Crystals that contain iron: maximum atomic spin moment, band gap on the k-point mesh and formation energy

We begin with a table of 10 crystals that contain iron and their maximum atomic spin moment, band gap on the k-point mesh and formation energy. The values come from calculations with PBE+U, carried out in VASP. A gap below 0.1 eV counts as zero. We should keep in mind that the mean atomic mass is taken from the formula. It is not a calculated result.

```json
[
  {"crystal": "CaFeB3O7", "structure": "Cmme", "max. spin moment of an atom (μB)": 4.3, "gap on the k-point mesh (eV)": 2.6, "mean atomic mass (u)": 20.03, "formation energy (eV/atom)": -2.76},
  {"crystal": "V5FeO9F3", "structure": "Amm2", "max. spin moment of an atom (μB)": 4.3, "gap on the k-point mesh (eV)": 0.0, "mean atomic mass (u)": 28.42, "formation energy (eV/atom)": -2.51},
  {"crystal": "LiFeCuO2", "structure": "Pnma", "max. spin moment of an atom (μB)": 3.7, "gap on the k-point mesh (eV)": 1.3, "mean atomic mass (u)": 31.67, "formation energy (eV/atom)": -1.43},
  {"crystal": "Mn4Fe3SnO12", "structure": "Im-3", "max. spin moment of an atom (μB)": 4.2, "gap on the k-point mesh (eV)": 0.0, "mean atomic mass (u)": 34.90, "formation energy (eV/atom)": -1.67},
  {"crystal": "SrFeNiO4", "structure": "Cm", "max. spin moment of an atom (μB)": 4.1, "gap on the k-point mesh (eV)": 2.0, "mean atomic mass (u)": 38.02, "formation energy (eV/atom)": -1.84},
  {"crystal": "Sr2Fe2GeO7", "structure": "P2_1", "max. spin moment of an atom (μB)": 4.2, "gap on the k-point mesh (eV)": 3.0, "mean atomic mass (u)": 39.30, "formation energy (eV/atom)": -2.42},
  {"crystal": "CsK2Fe2O4", "structure": "Cmcm", "max. spin moment of an atom (μB)": 3.7, "gap on the k-point mesh (eV)": 1.0, "mean atomic mass (u)": 42.98, "formation energy (eV/atom)": -1.57},
  {"crystal": "SrLaFe4O7", "structure": "C2", "max. spin moment of an atom (μB)": 4.0, "gap on the k-point mesh (eV)": 0.5, "mean atomic mass (u)": 43.22, "formation energy (eV/atom)": -2.19},
  {"crystal": "Rb4Fe2NiO6", "structure": "C2/m", "max. spin moment of an atom (μB)": 3.0, "gap on the k-point mesh (eV)": 1.8, "mean atomic mass (u)": 46.79, "formation energy (eV/atom)": -1.51},
  {"crystal": "NaFe3Ir4O12", "structure": "Immm", "max. spin moment of an atom (μB)": 3.7, "gap on the k-point mesh (eV)": 0.0, "mean atomic mass (u)": 57.57, "formation energy (eV/atom)": -1.28}
]
```

The maximum atomic spin moment and the formation energy tend to move in opposite directions: where the maximum atomic spin moment is larger, the formation energy is mostly lower. An exception is Mn4Fe3SnO12. Its maximum atomic spin moment (4.2 μB) is larger than that of SrLaFe4O7 (4.0 μB), while its formation energy (-1.67 eV/atom) is higher than that of SrLaFe4O7 (-2.19 eV/atom).